Calculated densities of states near the Fermi level of crystals that contain nitrogen

We consider 8 crystals that contain nitrogen. Their densities of states near the Fermi level, given in the table, are results of HSEsol calculations carried out in the unnamed code. Before these calculations, the structures were relaxed with a different method, r2SCAN. The mean atomic mass in the table is not a result of the calculations. It follows directly from the chemical formula.

\begin{tabular}{lrr}
\hline
crystal & DOS within 0.2 eV of the Fermi level (states/eV per atom) & mean atomic mass (u) \\
\hline
Y4TaN5 (I4) & 0.202 & 60.7 \\
Hf2AlN (P6\_3/mmc) & 0.289 & 99.5 \\
MgSc2N (P6\_3/mmc) & 0.764 & 32.1 \\
ZrHfTiN3 (P3m1) & 0.293 & 59.9 \\
ZrHfRuN3 (P3m1) & 0.278 & 68.8 \\
ZrNb3N4 (I4/mmm) & 0.389 & 53.2 \\
ZrTi3N4 (I4/mmm) & 0.333 & 36.4 \\
ZrHf3N4 (I4/mmm) & 0.259 & 85.3 \\
\hline
\end{tabular}

Among these crystals, MgSc2N has the highest density of states near the Fermi level and Y4TaN5 the lowest. In most cases, the crystals whose density of states near the Fermi level is higher are those whose mean atomic mass is lower. One exception is Hf2AlN. Its density of states near the Fermi level of 0.289 states/eV per atom exceeds the 0.202 states/eV per atom of Y4TaN5, while its mean atomic mass, at 99.5 u, is higher than that of Y4TaN5, at 60.7 u. With densities of states near the Fermi level of 0.289 states/eV per atom and 0.293 states/eV per atom, Hf2AlN and ZrHfTiN3 are almost alike in this respect, yet the mean atomic mass is 99.5 u for the one and 59.9 u for the other.